### Minimum direct gaps of crystals that contain magnesium: calculated values

For 12 crystals that contain magnesium, the minimum direct gaps were calculated with PW91, using FLEUR. The results are collected in the following table. All structures used here had first been relaxed with PBE. The mean atomic mass listed in the table followed from the formula alone, not from the calculations.

```
crystal	mean atomic mass (u)	minimum direct gap (eV)
MgSnO3 (cubic perovskite)	38.2	1.9
Mg4PI5 (P-62m)	76.3	1.4
MgCd2SeS2 (P3m1)	65.4	1.4
Mg4PCl5 (P-62m)	30.5	2.7
MgCdSeS (Pmm2)	61.9	1.5
MgZnO2 (P3m1)	30.4	1.6
Mg2Cd2TeSe3 (Cm)	79.7	1.0
MgTiO3 (I4/mcm)	24.0	2.3
Mg2Hg2TeSe3 (Cm)	101.8	0.3
MgZn3O4 (Amm2)	35.6	1.3
Mg2SnO4 (Pbam)	33.0	2.7
Mg3Cd5Te8 (Pm)	103.5	1.1
```

Where the minimum direct gap was larger, the mean atomic mass was mostly lower. This did not hold for MgCdSeS and MgZn3O4. The minimum direct gap of MgCdSeS was larger (1.5 eV against 1.3 eV), while its mean atomic mass was higher (61.9 u against 35.6 u). Mg2SnO4 and MgZnO2 also ran against the tendency. Mg2SnO4 had the larger minimum direct gap, 2.7 eV against 1.6 eV, but its mean atomic mass was higher, 33.0 u compared with 30.4 u. The 3 crystals that contain tellurium had a mean minimum direct gap of 0.8 eV, the others one of 1.9 eV.